Below, the effective hole mass, mean nearest-neighbour distance, minimum direct gap and effective electron mass of 11 crystals of space group C2 are shown. These values were obtained from PBEsol calculations in the unnamed code.

<table>
<tr><th>crystal</th><th>hole mass (mₑ)</th><th>mean nearest-neighbour distance (Å)</th><th>minimum direct gap (eV)</th><th>electron mass (mₑ)</th></tr>
<tr><td>LaYTa2O8</td><td>2.00</td><td>1.97</td><td>4.1</td><td>1.324</td></tr>
<tr><td>GaPSe2S2</td><td>0.62</td><td>2.15</td><td>1.8</td><td>0.645</td></tr>
<tr><td>SnSiO4</td><td>2.18</td><td>1.76</td><td>2.6</td><td>0.622</td></tr>
<tr><td>Ge2CO6</td><td>3.64</td><td>1.55</td><td>3.8</td><td>0.519</td></tr>
<tr><td>Cu2B2SeS3</td><td>0.44</td><td>2.03</td><td>1.5</td><td>0.437</td></tr>
<tr><td>Li2In2SeS3</td><td>0.55</td><td>2.44</td><td>2.0</td><td>0.263</td></tr>
<tr><td>Zn6TeS5</td><td>0.34</td><td>2.34</td><td>1.6</td><td>0.154</td></tr>
<tr><td>ZnCu2SiSe2S2</td><td>0.35</td><td>2.24</td><td>0.8</td><td>0.139</td></tr>
<tr><td>Zn5Te2S3</td><td>0.30</td><td>2.39</td><td>1.5</td><td>0.125</td></tr>
<tr><td>Ga2Cu2Te3S</td><td>0.18</td><td>2.39</td><td>0.4</td><td>0.059</td></tr>
<tr><td>Cd2Ge2AsP3</td><td>0.10</td><td>2.40</td><td>0.5</td><td>0.051</td></tr>
</table>

The mean nearest-neighbour distance ranges from 1.55 Å for Ge2CO6 to 2.44 Å for Li2In2SeS3. When the crystals are compared, a larger effective hole mass is usually matched by a smaller mean nearest-neighbour distance. Li2In2SeS3 is an exception. Its effective hole mass is larger than that of Zn6TeS5 (0.55 mₑ against 0.34 mₑ). Yet its mean nearest-neighbour distance, 2.44 Å, is larger than that of Zn6TeS5, 2.34 Å.